Change in volume per atom and distance to the site's neighbours across point defects in crystals that contain silicon

Here are 10 point defects in crystals that contain silicon, each with its change in volume per atom and distance to the site's neighbours. The numbers come from calculations with r2SCAN, run in GPAW 26.7.0.

| crystal | crystal structure | defect | change in volume (%) | mean distance to neighbours (Å) |
|---|---|---|---|---|
| Si2GeSn | P3m1 | 25% Bi | 2.507 | 2.758 |
| Mg2SiGeN4 | Pc | S-doped, cell of 32 atoms | 4.534 | 2.302 |
| Si3N4 | P6_3/m | 16.7% In | 8.711 | 2.032 |
| Si2Ge3Sn | Pmn2_1 | B-doped, cell of 24 atoms | -3.550 | 2.143 |
| Si2PbC3 | P6_3mc | N-doped, cell of 36 atoms | -0.066 | 1.724 |
| CoPtSi2 | Pmc2_1 | 25% Au | 1.289 | 2.676 |
| HfSiC2 | P3m1 | 5.56% P | 2.918 | 2.359 |
| Si7Ge | Pm | P-doped, cell of 32 atoms | -0.867 | 2.345 |
| MgSiN2 | Pna2_1 | 25% Sb | 8.721 | 2.096 |
| WMoSi3Ge | Cm | 25% Ga | 0.047 | 2.660 |

In this table, the distance to the site's neighbours and the change in volume per atom show no clear relation. At the top of the change in volume per atom scale sits MgSiN2 with 25% Sb, with 8.721 %. At the bottom sits B-doped Si2Ge3Sn, with -3.550 %. The mean change in volume per atom comes to 7.322 % for the 3 crystals that contain nitrogen. It comes to 0.325 % for all the others.